Calculations with HSE06@PBE in GPAW 26.7.0 gave the band gaps shown here. The table contains 11 crystals that contain molybdenum. The structures used here come from an earlier relaxation with PBE. The mean atomic mass follows directly from the formula of each crystal.

| crystal | structure | band gap (eV) | mean atomic mass (u) |
|---|---|---|---|
| WMoO6 | Cmm2 | 2.7 | 47 |
| NaLaMgMoO6 | F-43m | 3.8 | 38 |
| KLaMgMoO6 | F-43m | 3.8 | 39 |
| RbLaMgMoO6 | F-43m | 3.8 | 44 |
| WMoO6 | Cmmm | 1.8 | 47 |
| ZrMoH2O6 | R-3 | 3.2 | 29 |
| NaAlMo2O8 | P2 | 4.1 | 31 |
| Li6MoO6 | R-3 | 4.3 | 18 |
| WMoO6 | Pmm2 | 1.8 | 47 |
| Li6MoSiO8 | Pm | 4.6 | 18 |
| Zn2WMoO8 | I-4 | 4.5 | 45 |

A higher mean atomic mass tends to go with a smaller band gap. The rule does not hold for every pair. Against the trend, the band gap of Zn2WMoO8 is larger than that of ZrMoH2O6, at 4.5 eV against 3.2 eV. This holds although the mean atomic mass of Zn2WMoO8 is higher, at 45 u against 29 u. A mean band gap of 2.7 eV holds for the 4 crystals that contain tungsten. The remaining crystals give a mean of 3.9 eV.